### A table of net spin moment per atom and band gap on the k-point mesh for crystals of space group Cm

This table holds calculated net spin moment per atom and band gap on the k-point mesh for 6 crystals of space group Cm. The calculations used r2SCAN and were run in VASP 6.6.1. All structures had already been relaxed with PBE+U. The calculations here used those structures. A gap below 0.1 eV counts as zero. The mean atomic mass comes straight from the formula. It is not an output of the calculations.

| crystal | mean atomic mass (u) | net moment per atom (μB) | gap on the k-point mesh (eV) |
|---|---|---|---|
| CaMnCO5 | 23.38 | 0.375 | 0.00 |
| BaFeNO5 | 35.90 | 0.550 | 0.00 |
| Sr5MnCo2O10 | 42.83 | 0.601 | 0.00 |
| SrVFeO4 | 36.91 | 0.000 | 0.57 |
| Ni4B3BiO10 | 35.34 | 0.000 | 1.96 |
| FeAuO3 | 60.16 | 0.024 | 0.00 |

A rough rule holds in this set. A larger net spin moment per atom tends to come with a smaller band gap on the k-point mesh. Treat it as a tendency only.